### Calculated band gaps for crystals of space group I-42m

The values below were calculated, not measured. They cover band gaps for 7 crystals of space group I-42m and were obtained with HSE06@PBE in GPAW. Before these calculations, the structures had been relaxed with r2SCAN. Mean atomic masses were taken from the formulas and were not a result of the calculations.

| crystal | band gap (eV) | mean atomic mass (u) |
|---|---|---|
| BaLi2GeS4 | 3.26 | 44.01 |
| ZnIn2Te4 | 1.30 | 115.06 |
| BaSrZr2O6 | 5.38 | 50.34 |
| KLaZr2O6 | 5.64 | 45.64 |
| Na2SrGeS4 | 3.64 | 41.81 |
| LaLuAl2O6 | 5.58 | 46.38 |
| BaZr2PbO6 | 4.61 | 62.30 |

Sorting by band gap gave no clear order in mean atomic mass. Of the crystals listed, KLaZr2O6 had the largest band gap, 5.64 eV, and ZnIn2Te4 the smallest band gap, 1.30 eV.